### Table of band gap on the k-point mesh, volume per atom and maximum atomic spin moment for crystals that contain chromium

This table covers 14 crystals that contain chromium. Their band gap on the k-point mesh, volume per atom and maximum atomic spin moment were calculated with PBE+U using VASP. A gap below 0.1 eV counts as zero. Being fixed by the formula, the mean atomic mass is listed for reference and was not calculated.

```
crystal               gap on the k-point mesh (eV)  volume per atom (Å³)  mean atomic mass (u)  max. spin moment of an atom (μB)
HfCr4Pb5O15 (Cmm2)                             0.6                 13.09                 66.50                               2.9
CrPbO4 (P2_1/c)                                2.1                 15.53                 53.87                               0.0
CrNi2BiO6 (Ama2)                               1.0                 13.16                 47.44                               1.8
CrAgMo3O8 (Cm)                                 0.9                 12.83                 44.29                               3.0
Cs2KCr2F9 (P6_3/mmc)                           4.0                 18.57                 41.42                               2.9
CrInCo2O5 (P6_3/mmc)                           1.0                 12.58                 40.52                               3.1
BaCrOF4 (Fdd2)                                 1.1                 14.84                 40.19                               2.1
CrSbF7 (P2_1/m)                                1.3                 13.96                 34.08                               3.8
CrNi5O8 (R-3m)                                 0.0                 10.40                 33.82                               2.8
Zn3CrAlO6 (R3m)                                1.9                 11.20                 33.74                               3.0
CrAsO4F (Pnma)                                 0.6                 13.31                 29.99                               2.2
KCaCrF6 (P321)                                 4.1                 16.05                 27.24                               2.9
Na2ZnCrF7 (Imma)                               3.9                 13.29                 26.94                               2.9
Li2Cr3O7 (P2_1/m)                              0.5                 10.71                 23.49                               2.2
```

In this set, the volume per atom does not follow the maximum atomic spin moment in any recognizable way. Averaged over the 10 crystals that contain oxygen, the maximum atomic spin moment is 2.3 μB, against 3.1 μB for the rest.